Below are the work function and mean nearest-neighbour distance for 9 films with (0001) faces. All values are my own calculations, done with PBE in GPAW 26.7.0.

```
crystal	crystal structure	film	work function (eV)	mean nearest-neighbour distance (Å)
NbAlC2(0001)	–	9 Å, Al at the surface	4.958	2.13
VSi2(0001)	P6_422	10.6 Å	4.110	2.49
WSi2(0001)	P6_422	4.4 Å	4.346	2.54
TaGe2(0001)	P6_222	9.1 Å	4.362	2.62
ScCd3(0001)	–	7 Å, Cd at the surface	3.990	3.08
LuHf(0001)	–	11 Å, Hf at the surface	3.988	3.14
Lu(0001)	hcp	5.5 Å	3.258	3.30
In3Cd(0001)	P6_3/mmc	13.5 Å	3.811	3.30
In3Sn2(0001)	–	14 Å, Sn at the surface	4.084	3.33
```

Of all entries, NbAlC2(0001) comes out with the largest work function (4.958 eV). The smallest work function is that of Lu(0001), at 3.258 eV. Sorting by work function roughly reverses the order by mean nearest-neighbour distance, since larger work functions tend to come with smaller mean nearest-neighbour distances.

One pair that does not fit is TaGe2(0001) (work function 4.362 eV, mean nearest-neighbour distance 2.62 Å) and VSi2(0001) (work function 4.110 eV, mean nearest-neighbour distance 2.49 Å). The work function of TaGe2(0001) is larger, and still its mean nearest-neighbour distance is larger. Similar work function does not mean similar mean nearest-neighbour distance here: VSi2(0001) (4.110 eV, 2.49 Å) and In3Sn2(0001) (4.084 eV, 3.33 Å).